**Calculated volume per atom and density of crystals that contain aluminium**

The volume per atom and density in this table belong to 14 crystals that contain aluminium and result from calculations with PBEsol in VASP 6.6.1. Unlike the other columns, the mean atomic mass comes from the chemical formula, not from a calculation.

```
crystal,structure,volume per atom (Å³),density (g/cm³),mean atomic mass (u)
AlIn5As6,Cm,27.268,5.331,88
AlIn4As5,Cm,27.051,5.284,86
Al2In5As5P2,R3m,25.848,4.885,76
Al4GaInSb2As4,Cm,25.595,4.518,70
AlGa3In2As6,P3m1,24.524,5.165,76
Al2GaInP4,Pmm2,21.474,3.503,45
AlGa2BAs4,P3m1,20.445,4.842,60
Al2SnPbO6,Pmm2,17.705,4.463,48
Al8CuRuMo2,Pmm2,17.560,4.510,48
MgAl3,P6_3/mmc,17.553,2.489,26
MgAl4,C2/m,17.264,2.544,26
Al3Ga2In3P3N5,Cm,15.648,4.827,45
Zn6AlGa2BN8,P1,13.270,4.738,38
Al4CoNiPt2,P4/mmm,12.999,9.831,77
```

- Al4CoNiPt2 has the highest density in the table, 9.831 g/cm³, and MgAl3 has the lowest, 2.489 g/cm³.
- You can see a tendency for the density to be higher where the mean atomic mass is higher.
- Al2SnPbO6 does not fit this tendency: its mean atomic mass is higher than that of Zn6AlGa2BN8 (48 u against 38 u), yet its density is lower, 4.463 g/cm³ against 4.738 g/cm³.
- The volume per atom decides the comparison here. It reaches 17.705 Å³ in Al2SnPbO6 but only 13.270 Å³ in Zn6AlGa2BN8, so Al2SnPbO6 ends up less dense even with its heavier atoms.